### Maximum atomic spin moment and gap between filled and empty levels across copper interstitials

For 6 copper interstitials, the maximum atomic spin moment and gap between filled and empty levels were computed at the r2SCAN level with VASP. The table gives the results. Before these calculations, all structures were relaxed with a different method, PBEsol.

| crystal | crystal structure | defect | max. spin moment of an atom (μB) | gap between filled and empty levels (eV) |
|---|---|---|---|---|
| CeO2 | fluorite | Cu interstitial, cell of 25 atoms | 0.15 | 0.03 |
| ZrHfO4 | P-4m2 | Cu interstitial, cell of 25 atoms | 0.16 | 0.00 |
| SiO2 | P4_12_12 | Cu interstitial, cell of 25 atoms | 0.30 | 0.15 |
| Li3VO4 | Pmn2_1 | Cu interstitial, cell of 33 atoms | 0.43 | 0.00 |
| CsHF2 | I4/mcm | Cu interstitial, cell of 33 atoms | 0.55 | 1.67 |
| MgCo2S4 | spinel | Cu interstitial, cell of 29 atoms | 0.82 | 0.00 |

Of all entries, the Cu interstitial in MgCo2S4 has the largest maximum atomic spin moment, 0.82 μB, and the Cu interstitial in CeO2 the smallest, 0.15 μB. In these data, the gap between filled and empty levels does not follow the maximum atomic spin moment in any clear way.